Calculated minimum direct gap, maximum zone-centre phonon frequency without LO shift and minimum optical phonon frequency for crystals of four elements

Below are calculated values of the minimum direct gap, maximum zone-centre phonon frequency without LO shift and minimum optical phonon frequency for 11 crystals of four elements, obtained with PBE in VASP.

<table>
<tr><th>crystal</th><th>structure</th><th>minimum direct gap (eV)</th><th>max. phonon at Γ, no LO shift (cm⁻¹)</th><th>min. optical phonon at Γ (cm⁻¹)</th></tr>
<tr><td>Mg2ScTaO6</td><td>Fm-3m</td><td>1.0</td><td>919.2</td><td>−304</td></tr>
<tr><td>Si2GeSnO8</td><td>P2/m</td><td>2.1</td><td>861.9</td><td>148</td></tr>
<tr><td>TiAl2PbO6</td><td>P4/mmm</td><td>0.9</td><td>861.1</td><td>−390</td></tr>
<tr><td>MgNb2Pb3O9</td><td>P-3m1</td><td>2.6</td><td>793.6</td><td>−98</td></tr>
<tr><td>BaTiSO2</td><td>Pmm2</td><td>1.5</td><td>759.7</td><td>−65</td></tr>
<tr><td>Li2SnTeO6</td><td>R3</td><td>1.9</td><td>720.8</td><td>181</td></tr>
<tr><td>ScGaCu2O4</td><td>P2/m</td><td>1.4</td><td>664.2</td><td>55</td></tr>
<tr><td>ScTaN2F2</td><td>P-4m2</td><td>2.7</td><td>607.5</td><td>−27</td></tr>
<tr><td>SrLi4S2Br2</td><td>P4/mmm</td><td>2.7</td><td>456.0</td><td>33</td></tr>
<tr><td>Na4CuAuP2</td><td>C2/m</td><td>0.6</td><td>338.7</td><td>72</td></tr>
<tr><td>BaSrMg4As4</td><td>P-3m1</td><td>1.4</td><td>287.2</td><td>56</td></tr>
</table>

Within this table, the minimum direct gap and the minimum optical phonon frequency show no clear relation to each other. Negative values among the phonon frequencies in the table represent imaginary frequencies. Their presence means that this form of the structure is not stable.